Listed: formation energy and mean nearest-neighbour distance of 15 crystals that contain zirconium, computed with SOGGA in VASP. Mean atomic masses are taken from the formulas, not from the calculations.

\begin{tabular}{lrrrr}
\hline
crystal & structure & formation energy (eV/atom) & mean nearest-neighbour distance (Å) & mean atomic mass (u) \\
\hline
ZrSi & Cmcm & -1.095 & 2.57 & 60 \\
ZrNb2CN2 & Imm2 & -1.259 & 2.19 & 53 \\
Zr2SiGeO8 & I-4m2 & -2.909 & 1.76 & 34 \\
ZrSn2 & Cmcm & -0.574 & 2.95 & 110 \\
ZrTaC2 & P-6 & 0.006 & 2.16 & 74 \\
ZrV2CN2 & Imm2 & -1.102 & 2.05 & 39 \\
ZrMo2CN2 & Imm2 & -0.706 & 2.13 & 54 \\
Ca3Zr2HfN6 & C2/m & -1.681 & 2.28 & 47 \\
ZrGe2 & Cmcm & -0.757 & 2.67 & 79 \\
ZrTa3C4 & Pmmm & -0.749 & 2.22 & 85 \\
ZrPt8 & I4/mmm & -0.506 & 2.77 & 184 \\
Zr4CN2 & I-4m2 & -1.410 & 2.24 & 58 \\
ZrHfSiGeO8 & I-4m2 & -2.938 & 1.76 & 42 \\
ZrGa2 & Cmcm & -0.526 & 2.73 & 77 \\
Ca3ZrHf2N6 & C2/m & -1.706 & 2.28 & 54 \\
\hline
\end{tabular}

A higher mean atomic mass mostly goes with a larger mean nearest-neighbour distance here. Compare ZrTaC2 (mean atomic mass 74 u, mean nearest-neighbour distance 2.16 Å) with Ca3Zr2HfN6 (mean atomic mass 47 u, mean nearest-neighbour distance 2.28 Å). ZrTaC2 has the higher mean atomic mass, yet the smaller mean nearest-neighbour distance. Another exception is given by ZrTa3C4 and ZrSi. The mean atomic mass of ZrTa3C4 is higher, at 85 u against 60 u, but its mean nearest-neighbour distance of 2.22 Å is smaller than that of ZrSi, which is 2.57 Å.